# Data set: work function, density of states near the Fermi level, surface energy and mean nearest-neighbour distance of films with (11-20) faces

The table below collects the work function, density of states near the Fermi level, surface energy and mean nearest-neighbour distance for 6 films with (11-20) faces. Every value comes from a PBEsol calculation carried out in SIESTA.

| crystal | crystal structure | film | work function (eV) | DOS within 0.2 eV of the Fermi level (states/eV per atom) | surface energy (J/m²) | mean nearest-neighbour distance (Å) |
|---|---|---|---|---|---|---|
| Li2F(11-20) | CdI2 type | 7.2 Å | 2.01 | 0.20 | 0.6 | 1.9147 |
| TiBeB(11-20) | P-6m2 | 8.2 Å | 4.30 | 0.57 | 3.8 | 2.0142 |
| ZrTiN2(11-20) | P-6m2 | 4.6 Å | 2.99 | 0.65 | 2.9 | 2.0150 |
| CoNiAs2(11-20) | P-3m1 | 7.2 Å | 4.89 | 0.60 | 1.4 | 2.3108 |
| Ag(11-20) | R-3m | 5.7 Å | 4.04 | 0.36 | 1.3 | 2.7943 |
| In2Te3(11-20) | R-3m | 6.4 Å | 4.78 | 0.35 | 0.5 | 2.9084 |

Of all entries, TiBeB(11-20) has the highest surface energy, at 3.8 J/m², while In2Te3(11-20) has the lowest surface energy, at 0.5 J/m². A higher density of states near the Fermi level mostly goes together with a higher surface energy in this set, with some exceptions. One departure from this trend is ZrTiN2(11-20): its density of states near the Fermi level of 0.65 states/eV per atom is higher than that of TiBeB(11-20) (0.57 states/eV per atom), yet its surface energy, 2.9 J/m², is lower than the 3.8 J/m² of TiBeB(11-20).